# Crystals of space group Fm-3m and their formation energy and density

We consider 9 crystals of space group Fm-3m. Their formation energy and density were calculated with VASP at the PBE level and are listed below.

```
crystal    formation energy (eV/atom)  density (g/cm³)
CrMoTe6                          0.41             5.08
Fe3Co                           −0.04             8.17
Ta3Mo                           −0.06            15.12
Cs2InAgI6                       −0.99             4.78
Rb2SnI6                         −0.99             4.16
MgCd2TeO6                       −1.23             6.44
AlFeBi2O6                       −1.50             9.01
Cs3BiCl6                        −1.64             3.16
BaSrHf2O6                       −3.37             7.76
```

CrMoTe6 shows the highest formation energy in the table (0.41 eV/atom), while the lowest belongs to BaSrHf2O6 (−3.37 eV/atom). For this set, the density and the formation energy appear to be unrelated. Averaged over the 3 crystals that contain oxygen, the formation energy is −2.03 eV/atom. For the remaining crystals the mean is −0.55 eV/atom.